Density of states near the Fermi level and maximum atomic spin moment across hydrogen interstitials

Here is a table of 6 hydrogen interstitials with their density of states near the Fermi level and maximum atomic spin moment, all calculated with PBEsol in the unnamed plane-wave code.

```json
[
  {"crystal": "Co2NiPt", "crystal structure": "Pmmm", "defect": "H interstitial, cell of 33 atoms", "DOS within 0.4 eV of the Fermi level (states/eV per atom)": 1.115, "max. spin moment of an atom (μB)": 1.785},
  {"crystal": "K2RhF6", "crystal structure": "P-3m1", "defect": "H interstitial, cell of 28 atoms", "DOS within 0.4 eV of the Fermi level (states/eV per atom)": 0.559, "max. spin moment of an atom (μB)": 0.442},
  {"crystal": "NaNiO2", "crystal structure": "C2/m", "defect": "H interstitial, cell of 37 atoms", "DOS within 0.4 eV of the Fermi level (states/eV per atom)": 0.358, "max. spin moment of an atom (μB)": 0.758},
  {"crystal": "MnSe2", "crystal structure": "Pa-3", "defect": "H interstitial, cell of 25 atoms", "DOS within 0.4 eV of the Fermi level (states/eV per atom)": 0.667, "max. spin moment of an atom (μB)": 1.218},
  {"crystal": "TiNbRu2O8", "crystal structure": "Cmmm", "defect": "H interstitial, cell of 25 atoms", "DOS within 0.4 eV of the Fermi level (states/eV per atom)": 0.509, "max. spin moment of an atom (μB)": 0.499},
  {"crystal": "Fe2B", "crystal structure": "I4/mcm", "defect": "H interstitial, cell of 25 atoms", "DOS within 0.4 eV of the Fermi level (states/eV per atom)": 0.829, "max. spin moment of an atom (μB)": 1.710}
]
```

At the top end of the density of states near the Fermi level column sits the H interstitial in Co2NiPt with 1.115 states/eV per atom. At the bottom end sits the H interstitial in NaNiO2 with 0.358 states/eV per atom. Crystals with a higher density of states near the Fermi level tend to have a larger maximum atomic spin moment as well, though this is a tendency rather than a strict rule. The trend does not hold everywhere. The H interstitial in K2RhF6 has a higher density of states near the Fermi level than the H interstitial in NaNiO2 (0.559 states/eV per atom vs. 0.358 states/eV per atom), and still its maximum atomic spin moment (0.442 μB) is smaller than that of the H interstitial in NaNiO2 (0.758 μB).